Formation energy and volume per atom of crystals of space group Cm that contain germanium

We calculated the formation energy and volume per atom of 6 crystals of space group Cm that contain germanium. The method was PBE. The calculations ran in CP2K 2026.2. The mean atomic mass was not calculated. It is taken from the formula.

| crystal | formation energy (eV/atom) | mean atomic mass (u) | volume per atom (Å³) |
|---|---|---|---|
| NbW2SiGe5 | −0.0374 | 94.6 | 15.6 |
| VW2Si4Ge2 | −0.1696 | 75.1 | 14.1 |
| ZrSi3Ge2C2 | 0.0180 | 43.1 | 15.2 |
| Si6GeC5 | −0.0116 | 25.1 | 11.8 |
| GeSnSb2TeSe4 | −0.2127 | 97.6 | 29.6 |
| GeSn6C5 | 0.8456 | 70.4 | 18.6 |

The volume per atom ranges from 11.8 Å³ for Si6GeC5 to 29.6 Å³ for GeSnSb2TeSe4. The volume per atom and the mean atomic mass tend to rise together. There may be exceptions. The tendency does not hold for ZrSi3Ge2C2 and VW2Si4Ge2. The volume per atom of ZrSi3Ge2C2 is 15.2 Å³, that of VW2Si4Ge2 is 14.1 Å³. The mean atomic mass of ZrSi3Ge2C2 is 43.1 u, that of VW2Si4Ge2 is 75.1 u, so it is lower for ZrSi3Ge2C2.